The table below lists product of resistivity and mean free path, c-axis Drude plasma energy and density for 13 crystals of space group P4mm, calculated with PBEsol in the unnamed plane-wave code.

```
crystal    resistivity × mean free path (×10⁻¹⁶ Ω m²)  c-axis Drude plasma energy (eV)  density (g/cm³)
TiTaRhRu                                        8.252                            5.546           12.090
TiAlNiIr                                        8.831                            5.415           10.181
TaAlCoIr                                        9.042                            5.698           14.097
Cu2AgPt                                         9.057                            6.489           13.161
PtRhMo2                                         9.059                            4.283           13.768
IrRuSiGe                                       10.069                            5.350           12.220
TiAlCoPt                                       10.155                            2.502           10.065
NbGaRhRu                                       10.576                            4.348           10.543
TiAlAg2                                        10.976                            4.503            7.474
TiCoAg2                                        12.116                            4.312            8.976
TaAl3Ag2                                       12.409                            3.885            8.106
Al3NiIrRu                                      15.083                            3.984            9.377
TaAl3Ru2                                       22.177                            2.091            8.988
```

Density and product of resistivity and mean free path tend to move in opposite directions: where density is higher, product of resistivity and mean free path is usually smaller. The tendency does not hold for PtRhMo2 and TiTaRhRu. With density values of 13.768 g/cm³ and 12.090 g/cm³, the product of resistivity and mean free path of PtRhMo2 is larger: 9.059 ×10⁻¹⁶ Ω m² against 8.252 ×10⁻¹⁶ Ω m². The 3 crystals that contain platinum have a mean density of 12.331 g/cm³. The others average 10.205 g/cm³.